Table of band gap and effective electron mass: crystals of three elements

I computed the band gap and effective electron mass for 6 crystals of three elements with AM05, using Elk, and collect the results in the following table. I took the crystal structures from earlier relaxations with PBEsol. Unlike the other columns, the mean atomic mass comes from the formula and not from any calculation.

```
crystal          mean atomic mass (u)  band gap (eV)  electron mass (mₑ)
Cs3RbF4 (Pm-3m)                  70.0           5.49                 0.4
Sr3SeO2 (P-3m1)                  62.3           1.59                 0.5
Zn2SeS (P3m1)                    60.4           1.52                 0.1
BaSr2O3 (P-3m1)                  60.1           2.75                 0.5
CsRb3F4 (Pm-3m)                  58.2           5.40                 0.5
ScInN2 (R-3m)                    46.9           1.83                 0.7
```

In this table I find no clear relation between the effective electron mass and the band gap. The band gap is largest for Cs3RbF4, with 5.49 eV, and smallest for Zn2SeS, with 1.52 eV. With AM05, calculated band gaps usually come out smaller than measured values.